Computed quasiparticle mass enhancement, maximum instantaneous d-shell moment and Sommerfeld coefficient for a set of crystals that contain selenium

Using w2dynamics 1.1.5 on the bands of Quantum ESPRESSO 7.5 with PBEsol+DMFT, I calculated the quasiparticle mass enhancement, maximum instantaneous d-shell moment and Sommerfeld coefficient of 13 crystals that contain selenium, and these are the values. All structures come from an earlier relaxation with PBEsol. DMFT describes the paramagnet at 600 K. Only the mean atomic mass is not a calculated quantity here, since it follows from the formula.

| crystal | structure | mass enhancement | max. instantaneous moment of a d shell (μB) | Sommerfeld coefficient γ (mJ/(K²·mol of atoms)) | mean atomic mass (u) |
|---|---|---|---|---|---|
| PdPt3Se8 | R-3 | 1.013 | 0.9 | 1.2 | 110.3 |
| Nb2Se5 | C2/m | 1.030 | 1.7 | 0.5 | 83.0 |
| BaTiSe3 | P4mm | 1.051 | 1.5 | 0.3 | 84.4 |
| PdSe2 | Pa-3 | 1.087 | 0.9 | 1.7 | 88.1 |
| NiSe2 | Pa-3 | 1.318 | 1.1 | 2.1 | 72.2 |
| Fe2Se2S | C2 | 1.433 | 1.7 | 1.3 | 60.3 |
| Fe2Se3 | R-3c | 1.450 | 1.7 | 1.4 | 69.7 |
| Fe4Se3S3 | R32 | 1.478 | 1.7 | 4.0 | 55.6 |
| NiSe | rock salt | 1.571 | 1.0 | 2.4 | 68.8 |
| NiAg2GeSe4 | Pmn2_1 | 1.600 | 1.0 | 2.8 | 82.9 |
| TaVSe5 | P-1 | 1.644 | 2.0 | 2.1 | 89.5 |
| FeRh2Se4 | P-1 | 2.601 | 2.0 | 5.1 | 82.5 |
| FeSe | NiAs type | 3.241 | 2.2 | 23.5 | 67.4 |

Broadly, the Sommerfeld coefficient rises with the quasiparticle mass enhancement across the table, though not in every case. This does not hold for TaVSe5 and Fe4Se3S3. With 1.644 against 1.478, TaVSe5 has the larger quasiparticle mass enhancement, yet its Sommerfeld coefficient is smaller: 2.1 mJ/(K²·mol of atoms) against 4.0 mJ/(K²·mol of atoms). The largest quasiparticle mass enhancement I found is that of FeSe (3.241). The smallest quasiparticle mass enhancement is that of PdPt3Se8 (1.013). Split by whether they contain iron, the crystals give mean quasiparticle mass enhancements of 2.041 (the 5 that do) and 1.289 (the rest).